Table of density and mean nearest-neighbour distance for crystals that contain lanthanum

This entry covers 10 crystals that contain lanthanum. Their density and mean nearest-neighbour distance come from PBEsol calculations run in VASP 6.6.1. The column for the mean atomic mass is taken from the formula rather than from the calculations.

\begin{tabular}{lrrr}
\hline
crystal & density (g/cm³) & mean atomic mass (u) & mean nearest-neighbour distance (Å) \\
\hline
Cs2NaLaCl6 (P4/mmm) & 3.1 & 64.0 & 2.88 \\
La2Co2I (P-6m2) & 7.2 & 104.5 & 2.79 \\
La2Zn17 (R-3m) & 7.6 & 73.1 & 2.62 \\
La4SeSO4 (C2/m) & 6.2 & 73.1 & 2.53 \\
LaMnCoSi2 (I-4m2) & 6.5 & 61.8 & 2.46 \\
LaYN2 (P4/nmm) & 6.5 & 64.0 & 2.41 \\
LaSc6GaN8 (C2/m) & 5.1 & 36.9 & 2.15 \\
CaLa2MnO6 (R-3) & 6.1 & 46.9 & 2.03 \\
LaNiC2 (Amm2) & 6.8 & 55.4 & 1.86 \\
La2Si2O7 (Cmc2\_1) & 6.0 & 40.5 & 1.85 \\
\hline
\end{tabular}

Looking at the mean nearest-neighbour distance, La2Si2O7 is at the low end of the table with 1.85 Å and Cs2NaLaCl6 at the high end with 2.88 Å. As a rule, the mean nearest-neighbour distance and the mean atomic mass go up together here, though not in every case. Cs2NaLaCl6 does not fit this tendency. Its mean nearest-neighbour distance is larger than that of La2Zn17 (2.88 Å against 2.62 Å), yet its mean atomic mass is lower (64.0 u against 73.1 u).